The table covers 12 films that contain indium. Its columns give the ionisation energy, minimum direct gap and electron affinity, as calculated with PBEsol+D3(BJ) in GPAW 26.7.0. Structure relaxation was done earlier, with PBEsol.

<table>
<tr><th>crystal</th><th>crystal structure</th><th>film</th><th>ionisation energy (eV)</th><th>minimum direct gap (eV)</th><th>electron affinity (eV)</th></tr>
<tr><td>GaIn2Sb3(100)</td><td>I-4m2</td><td>9.0 Å</td><td>4.542</td><td>0.49</td><td>4.0</td></tr>
<tr><td>InCuSe2(110)</td><td>I-42d</td><td>8.2 Å</td><td>5.049</td><td>0.66</td><td>4.4</td></tr>
<tr><td>In2SbP(11-20)</td><td>R3m</td><td>8.8 Å</td><td>4.778</td><td>0.99</td><td>3.8</td></tr>
<tr><td>In20Sb2As3P15(11-20)</td><td>–</td><td>10 Å, Sb at the surface</td><td>4.964</td><td>1.03</td><td>4.0</td></tr>
<tr><td>Ga2InAsP2(010)</td><td>Imm2</td><td>4.0 Å</td><td>4.969</td><td>1.20</td><td>3.8</td></tr>
<tr><td>In2O3(0001)</td><td>R-3c</td><td>4.9 Å</td><td>5.655</td><td>1.22</td><td>4.4</td></tr>
<tr><td>GaIn4P5(100)</td><td>Imm2</td><td>8.2 Å</td><td>5.268</td><td>1.23</td><td>4.0</td></tr>
<tr><td>InSe(001)</td><td>Pnnm</td><td>4.1 Å</td><td>5.381</td><td>1.29</td><td>4.2</td></tr>
<tr><td>GaInO3(10-10)</td><td>P6_3/mmc</td><td>5.8 Å</td><td>6.423</td><td>1.34</td><td>5.1</td></tr>
<tr><td>InAs(110)</td><td>zinc blende</td><td>4.3 Å</td><td>5.034</td><td>1.81</td><td>3.5</td></tr>
<tr><td>LiInSe2(110)</td><td>I-42d</td><td>8.4 Å</td><td>5.847</td><td>1.87</td><td>4.0</td></tr>
<tr><td>GaInP2(11-20)</td><td>R3m</td><td>4.0 Å</td><td>5.544</td><td>2.00</td><td>3.7</td></tr>
</table>

The minimum direct gap of GaInP2(11-20) is 2.00 eV. This is the largest value in the table. The minimum direct gap of GaIn2Sb3(100) is the smallest, at 0.49 eV. Most crystals with a larger minimum direct gap also show a higher ionisation energy. InAs(110) and In2O3(0001) are an exception. InAs(110) has the larger minimum direct gap (1.81 eV against 1.22 eV). Yet its ionisation energy is lower, at 5.034 eV against 5.655 eV. The mean minimum direct gap is 0.84 eV for the 3 crystals that contain antimony. It is 1.40 eV for the rest.